Phonon-limited resistivity at 300 K, lattice parameter b, product of resistivity and mean free path and lattice parameter a across crystals of space group F222

Here are calculated phonon-limited resistivity at 300 K, lattice parameter b, product of resistivity and mean free path and lattice parameter a for 10 crystals of space group F222. The calculations were done with PBEsol in the unnamed code.

```
crystal	resistivity from phonons at 300 K (μΩ cm)	b (Å)	resistivity × mean free path (×10⁻¹⁶ Ω m²)	a (Å)
TaSiGe	32	8.580	16.772	4.86
TiMoSi4	24	8.182	19.495	4.65
TiWSi4	23	8.194	19.292	4.65
ZrTiSi2Ge2	15	8.564	13.155	5.02
TiVSi4	14	8.039	18.859	4.65
HfTiSi2Ge2	14	8.513	12.889	4.98
ZrTiSi4	13	8.420	12.422	4.92
HfTiSi4	12	8.376	12.175	4.89
TiTaSi4	12	8.247	19.654	4.78
TiNbSi4	11	8.258	19.633	4.78
```

Of all entries, TaSiGe has the highest phonon-limited resistivity at 300 K, at 32 μΩ cm, and TiNbSi4 has the lowest, at 11 μΩ cm. I looked for a link between lattice parameter a and phonon-limited resistivity at 300 K here and did not find a clear one.